The following 13 crystals of space group I-42d were calculated with WC in FLEUR, and the table reports their band gaps. Structural relaxation was carried out beforehand with r2SCAN, and the resulting structures were used without further change. The mean atomic mass column follows from the formula of each crystal and is included for reference.

```
crystal	band gap (eV)	mean atomic mass (u)
MgGeP2	1.34	39.72
SiSnAs2	0.00	74.16
GaAgSe2	0.23	83.88
InCuSe2	0.00	84.08
Mg2SeS	2.81	39.91
In2BiAs	0.00	128.39
GePbP2	0.00	85.44
MgSiP2	1.22	28.58
GaAlP2	1.48	39.66
CdSiP2	1.26	50.61
ScCuS2	1.10	43.16
In2AsP	0.00	83.88
LiGaS2	2.94	35.20
```

A larger band gap usually goes with a lower mean atomic mass in this table. Mg2SeS and MgSiP2 run counter to this tendency. Mg2SeS has the larger band gap of the two, 2.81 eV against 1.22 eV, but a higher mean atomic mass, 39.91 u against 28.58 u. A mean band gap of 2.28 eV is found for the 3 crystals that contain sulfur, against 0.55 eV for all other entries.